# Young's modulus and density of states near the Fermi level for a set of crystals that contain silicon

For 16 crystals that contain silicon, we calculated the Young's modulus and density of states near the Fermi level with PBEsol, using SIESTA. The results are collected in the table below.

| crystal | Young's modulus (GPa) | DOS within 0.2 eV of the Fermi level (states/eV per atom) |
|---|---|---|
| CaLi4CdSi2 (R-3m) | 46.70 | 0.189 |
| SiGeSn2 (P3m1) | 56.72 | 0.238 |
| La3InSi (Pm-3m) | 57.44 | 1.022 |
| BaMgSi (P4/nmm) | 63.15 | 0.115 |
| SiGe2Pb (P-4m2) | 75.13 | 0.092 |
| Si2Pb (P3m1) | 80.11 | 0.106 |
| Si2Ge3Sn3 (P3m1) | 88.64 | 0.063 |
| Si5Pb (P3m1) | 93.18 | 0.161 |
| Si2Sn (Imma) | 94.13 | 0.121 |
| LiCuSi (P-62m) | 95.65 | 0.311 |
| SiSb (rock salt) | 107.92 | 0.424 |
| HfCoSi (half-Heusler) | 138.41 | 1.569 |
| LaZnSi (P6_3/mmc) | 156.96 | 0.751 |
| TiNiSi2 (Pmmn) | 159.33 | 0.327 |
| TiSi (Pnma) | 254.82 | 0.300 |
| WSi2 (I4/mmm) | 460.45 | 0.082 |

WSi2 has the highest Young's modulus in the table, 460.45 GPa, and CaLi4CdSi2 the lowest, 46.70 GPa. In this table, the Young's modulus and the density of states near the Fermi level show no clear relation. With 56.72 GPa and 57.44 GPa, SiGeSn2 and La3InSi are nearly equal in Young's modulus, yet the density of states near the Fermi level is 0.238 states/eV per atom for SiGeSn2 and 1.022 states/eV per atom for La3InSi.